Listed here are 11 films with (100) faces with their electron affinity, minimum direct gap, surface energy and ionisation energy, all calculated at the PBEsol level using GPAW.

<table>
<tr><th>crystal</th><th>crystal structure</th><th>film</th><th>electron affinity (eV)</th><th>minimum direct gap (eV)</th><th>surface energy (J/m²)</th><th>ionisation energy (eV)</th></tr>
<tr><td>HfSiO4(100)</td><td>P-42_1m</td><td>4.5 Å</td><td>3.35</td><td>5.068</td><td>0.4</td><td>8.183</td></tr>
<tr><td>YSc2InN4(100)</td><td>I4/mmm</td><td>4.6 Å</td><td>2.33</td><td>1.209</td><td>1.0</td><td>3.543</td></tr>
<tr><td>AlIn2Sb3(100)</td><td>I-4m2</td><td>9.1 Å</td><td>3.97</td><td>0.803</td><td>0.5</td><td>4.669</td></tr>
<tr><td>Pb6SeS5(100)</td><td>C2/m</td><td>12.6 Å</td><td>3.62</td><td>0.879</td><td>0.4</td><td>4.493</td></tr>
<tr><td>AlIn2P3(100)</td><td>Imm2</td><td>8.1 Å</td><td>4.10</td><td>1.536</td><td>0.8</td><td>5.432</td></tr>
<tr><td>In5P3N2(100)</td><td>Imm2</td><td>3.9 Å</td><td>3.94</td><td>1.748</td><td>0.6</td><td>5.481</td></tr>
<tr><td>Ag2S(100)</td><td>Cmcm</td><td>9.3 Å</td><td>4.24</td><td>1.577</td><td>0.3</td><td>5.611</td></tr>
<tr><td>Cd2Pb3Te5(100)</td><td>C2/m</td><td>19.2 Å</td><td>4.47</td><td>0.686</td><td>0.4</td><td>4.878</td></tr>
<tr><td>TiO2(100)</td><td>I4_1/amd</td><td>7.5 Å</td><td>4.83</td><td>2.826</td><td>0.6</td><td>7.205</td></tr>
<tr><td>PbCl2(100)</td><td>Pnma</td><td>7.5 Å</td><td>2.95</td><td>2.810</td><td>0.4</td><td>5.705</td></tr>
<tr><td>LiGaS2(100)</td><td>Pmn2_1</td><td>9.5 Å</td><td>3.72</td><td>2.522</td><td>0.4</td><td>6.109</td></tr>
</table>

The electron affinity ranges from 2.33 eV for YSc2InN4(100) to 4.83 eV for TiO2(100). The values give no clear sign that minimum direct gap and electron affinity are connected in this set.